## Table of effective hole mass, formation energy, bulk modulus and elastic constant C13 for crystals of three elements

This entry lists 8 crystals of three elements together with their effective hole mass, formation energy, bulk modulus and elastic constant C13, which I obtained from PBEsol calculations in GPAW 26.7.0.

| crystal | hole mass (mₑ) | formation energy (eV/atom) | bulk modulus (GPa) | C13 (GPa) |
|---|---|---|---|---|
| ScAgS2 (R-3m) | 0.31 | -1.219 | 86.39 | 67.6 |
| Zn6TeS5 (P31m) | 0.39 | -0.731 | 72.95 | 43.0 |
| AlGa2Sb3 (P3m1) | 0.06 | -0.131 | 53.59 | 27.5 |
| Ag3IBr2 (I4/mmm) | 0.37 | -0.346 | 51.57 | 37.8 |
| ZnCdTe2 (R3m) | 0.16 | -0.374 | 45.57 | 29.7 |
| K4HF3 (P4/mmm) | 1.49 | -2.085 | 26.92 | 11.6 |
| CsInSe2 (I4/mcm) | 0.54 | -0.903 | 21.12 | 7.9 |
| RbKS (P4/nmm) | 1.72 | -1.036 | 18.27 | 14.4 |

There is a tendency for the elastic constant C13 to be higher in crystals whose bulk modulus is higher, but it does not hold for every pair. AlGa2Sb3 does not fit this: its bulk modulus is higher than that of Ag3IBr2 (53.59 GPa against 51.57 GPa), yet its elastic constant C13 is lower (27.5 GPa against 37.8 GPa). The elastic constant C13 ranges from 7.9 GPa for CsInSe2 to 67.6 GPa for ScAgS2. Mean elastic constant C13: 41.7 GPa over the 3 crystals that contain sulfur, 22.9 GPa over the rest.